## Table: formation energy, density and volume per atom, crystals that contain barium

Calculated formation energy, density and volume per atom for 9 crystals that contain barium (PBE, the unnamed code). Mean atomic mass comes straight from the formula, not from the calculations. Volumes from PBE tend to be a little too large, which makes the densities a little too low.

| crystal | formation energy (eV/atom) | density (g/cm³) | mean atomic mass (u) | volume per atom (Å³) |
|---|---|---|---|---|
| BaTiN2 (P-6m2) | 0.127 | 4.76 | 53.3 | 18.592 |
| BaCaSi4 (P-3m1) | -0.359 | 3.43 | 48.3 | 23.386 |
| BaSrH3Se6N (P-62c) | -0.463 | 4.16 | 59.7 | 23.802 |
| BaSrPd4As4 (C2/m) | -0.761 | 7.49 | 95.0 | 21.061 |
| Ba3Ca3GaBiO2 (P-4m2) | -1.366 | 5.07 | 84.3 | 27.631 |
| Ba2NaReO6 (Fm-3m) | -2.319 | 6.55 | 58.0 | 14.701 |
| BaSrTiRuO6 (P4_2/mmc) | -2.450 | 6.19 | 47.0 | 12.596 |
| Ba2ZrTiO6 (P4mm) | -3.175 | 6.00 | 51.0 | 14.100 |
| BaCaZr2O6 (Cmmm) | -3.219 | 5.27 | 45.6 | 14.376 |

Where the formation energy is higher, the volume per atom tends to be larger as well. The trend fails for BaTiN2 and Ba3Ca3GaBiO2. Although the formation energy of BaTiN2 is higher (0.127 eV/atom, against -1.366 eV/atom), its volume per atom is smaller, at 18.592 Å³ against 27.631 Å³. Split by whether they contain oxygen: 5 crystals do, with a mean formation energy of -2.506 eV/atom, and the rest average -0.364 eV/atom.